# Volume per atom and band gap of crystals that contain strontium

Below are the volume per atom and band gap of 9 crystals that contain strontium. The calculations used PBEsol as implemented in CP2K 2026.2.

```
crystal	structure	volume per atom (Å³)	band gap (eV)
Sr2NbBiO6	I4/m	14.854	2.08
BaSrZr2O6	Fm-3m	14.623	3.12
BaSr2O3	Cmcm	17.916	2.60
SrGaSi	Pmna	23.305	0.00
Sr3Sn2O7	Cmcm	14.718	2.01
SrSnCO	P3m1	19.165	0.41
Sr2MgReS6	Fm-3m	21.931	0.00
SrCd2O3	Immm	14.939	0.00
SrO2	I4/mmm	14.016	2.86
```

Crystals with a larger band gap mostly have a smaller volume per atom. BaSr2O3 and Sr3Sn2O7 go against this tendency. BaSr2O3 has the larger band gap (2.60 eV against 2.01 eV), yet its volume per atom is larger: 17.916 Å³ against 14.718 Å³. SrSnCO is another exception: it has the larger band gap (0.41 eV against 0.00 eV for SrCd2O3), yet its volume per atom is larger (19.165 Å³ against 14.939 Å³). SrGaSi has the largest volume per atom in the table, 23.305 Å³, and SrO2 has the smallest volume per atom, 14.016 Å³. PBEsol usually gives band gaps that are smaller than the measured ones.